# Calculated lattice parameter a and formation energy of crystals of space group C222 that contain tellurium

All values in the table were calculated with PET-MAD-S 1.6 using UPET. They cover the lattice parameter a and formation energy of 7 crystals of space group C222 that contain tellurium.

| crystal | a (Å) | formation energy (eV/atom) |
|---|---|---|
| Sc4GeSnTe8 | 8.43 | -0.9814 |
| Zn3Te2Se | 5.96 | -0.6710 |
| MgZnHgTe3 | 6.34 | -0.6189 |
| Zn3Te2S | 5.86 | -0.6898 |
| Mg4Cd5HgTe10 | 6.52 | -0.7488 |
| Mg2CdHg2Te5 | 6.54 | -0.6342 |
| Ge2BiSb3Te8 | 8.67 | -0.0043 |

Ge2BiSb3Te8 marks the upper end of the lattice parameter a range with 8.67 Å, and Zn3Te2S the lower end with 5.86 Å. Formation energy and lattice parameter a show no consistent trend with respect to each other here. Splitting the table into the 3 crystals that contain zinc and the rest gives mean lattice parameters a of 6.05 Å and 7.54 Å.